### Calculated electron affinity, ionisation energy and minimum direct gap of films with (100) faces

We look at 6 films with (100) faces in this table. The columns hold the electron affinity, ionisation energy and minimum direct gap. Every value was calculated with SIESTA using WC.

```json
[
  {"crystal": "GeSnO4(100)", "crystal structure": "Cmmm", "film": "6.5 Å", "electron affinity (eV)": 7.2, "ionisation energy (eV)": 8.0, "minimum direct gap (eV)": 0.839},
  {"crystal": "Si3Sn(100)", "crystal structure": "Pmn2_1", "film": "10.1 Å, H-capped", "electron affinity (eV)": 3.6, "ionisation energy (eV)": 4.6, "minimum direct gap (eV)": 0.942},
  {"crystal": "Y2Si3N4O3(100)", "crystal structure": "P-42_1m", "film": "11.5 Å", "electron affinity (eV)": 2.9, "ionisation energy (eV)": 4.5, "minimum direct gap (eV)": 1.655},
  {"crystal": "Zn3Hg3H2F10(100)", "crystal structure": "–", "film": "10 Å, H at the surface", "electron affinity (eV)": 5.0, "ionisation energy (eV)": 5.6, "minimum direct gap (eV)": 1.812},
  {"crystal": "ZnHgF4(100)", "crystal structure": "–", "film": "10 Å, F at the surface", "electron affinity (eV)": 5.9, "ionisation energy (eV)": 7.7, "minimum direct gap (eV)": 1.922},
  {"crystal": "HfTiO4(100)", "crystal structure": "I-4m2", "film": "5.9 Å", "electron affinity (eV)": 4.0, "ionisation energy (eV)": 6.5, "minimum direct gap (eV)": 2.774}
]
```

- The electron affinity and the ionisation energy tend to rise together in this table. A crystal with a larger electron affinity will most often have a higher ionisation energy. A few may break the pattern.
- The trend does not hold for every pair. Compare Zn3Hg3H2F10(100) with HfTiO4(100). The electron affinity of Zn3Hg3H2F10(100) is 5.0 eV, that of HfTiO4(100) is 4.0 eV. But the ionisation energy of Zn3Hg3H2F10(100) is lower, at 5.6 eV against 6.5 eV.
- Start with the extremes. GeSnO4(100) has the highest ionisation energy in the table, at 8.0 eV. Y2Si3N4O3(100) has the lowest, at 4.5 eV.